**Results for crystals that contain copper: effective electron mass and effective hole mass**

For 6 crystals that contain copper, the effective electron mass and effective hole mass were calculated with LDA, using FLEUR. The results are given in the table below. All calculations used structures that had been relaxed beforehand with PBEsol. The mean atomic mass column follows from the chemical formula and does not depend on the calculations.

\begin{tabular}{lrrr}
\hline
crystal & mean atomic mass (u) & electron mass (mₑ) & hole mass (mₑ) \\
\hline
NbCuO3 (R-3c) & 40.9 & 0.5 & 2.021 \\
Cu2O (Pn-3m) & 47.7 & 0.9 & 0.347 \\
CuCl (wurtzite) & 49.5 & 0.2 & 0.735 \\
CuCl (zinc blende) & 49.5 & 0.2 & 0.643 \\
InCuO2 (P6\_3/mmc) & 52.6 & 0.5 & 2.612 \\
CuBr (zinc blende) & 71.7 & 0.1 & 0.315 \\
\hline
\end{tabular}

The mean atomic mass and the effective electron mass mostly move in opposite directions. A crystal with a higher mean atomic mass usually has a smaller effective electron mass. Comparing InCuO2 with CuCl (wurtzite) shows an exception. The mean atomic mass of InCuO2 is higher (52.6 u against 49.5 u), while its effective electron mass is larger (0.5 mₑ against 0.2 mₑ). The mean effective electron mass is 0.6 mₑ for the 3 crystals that contain oxygen, and 0.2 mₑ for all the others. The effective electron mass ranges from 0.1 mₑ for CuBr to 0.9 mₑ for Cu2O.